Here are 7 crystals of two elements, each with its mean nearest-neighbour distance, Fermi velocity and minimum optical phonon frequency. The numbers come from calculations with LDA, run in CP2K 2026.2.

| crystal | structure | mean nearest-neighbour distance (Å) | mean Fermi velocity (×10⁵ m/s) | min. optical phonon at Γ (cm⁻¹) |
|---|---|---|---|---|
| TiH2 | fluorite | 1.877 | 2.0 | 1184 |
| YC2 | I4/mmm | 1.659 | 9.8 | 355 |
| CuO2 | R-3m | 1.916 | 2.5 | 273 |
| TiGa | P4/mmm | 2.747 | 4.4 | 202 |
| Ti2Ag | I4/mmm | 2.782 | 3.4 | 133 |
| TeSe3 | P4/mmm | 2.865 | 12.8 | 63 |
| TiGa | P4/nmm | 2.780 | 2.8 | -42 |

- The minimum optical phonon frequency is highest for TiH2 (1184 cm⁻¹) and lowest for TiGa (P4/nmm) (-42 cm⁻¹).
- In most cases, the crystals with the higher minimum optical phonon frequency show the smaller mean nearest-neighbour distance.
- The tendency does not hold for TiH2 and YC2. Of the two, TiH2 has the higher minimum optical phonon frequency, at 1184 cm⁻¹ compared with 355 cm⁻¹. But its mean nearest-neighbour distance of 1.877 Å is larger than the 1.659 Å of YC2.

Any negative value in the phonon table is an imaginary frequency in disguise. A structure with such a frequency is not stable in the form shown.